Table of density, effective electron mass and volume per atom for crystals of space group Cmcm that contain oxygen

For 6 crystals of space group Cmcm that contain oxygen we computed the density, effective electron mass and volume per atom with r2SCAN+D3(BJ) in VASP, and the results are collected in the table.

| crystal | density (g/cm³) | electron mass (mₑ) | volume per atom (Å³) |
|---|---|---|---|
| MgSiO3 | 4.16 | 0.4 | 8.0 |
| CsAgO | 4.84 | 0.9 | 29.4 |
| NbCuSe2O7 | 4.90 | 1.2 | 13.1 |
| NbAuSe2O7 | 6.08 | 0.7 | 13.9 |
| CuBiCl2O | 6.39 | 0.4 | 18.7 |
| CsAuO | 6.42 | 0.9 | 29.8 |

Most crystals with a higher density also show a larger volume per atom, but this holds as a tendency rather than a rule. The tendency does not hold for NbAuSe2O7 and CsAgO. The density of NbAuSe2O7 is higher, 6.08 g/cm³ compared with 4.84 g/cm³, but its volume per atom, 13.9 Å³, is smaller than that of CsAgO, 29.4 Å³. The density follows from two numbers: the mean atomic mass and the volume per atom. Dividing the first, in u, by the second, in Å³, and multiplying by 1.6605 gives the density in g/cm³. The largest volume per atom belongs to CsAuO (29.8 Å³), the smallest volume per atom to MgSiO3 (8.0 Å³).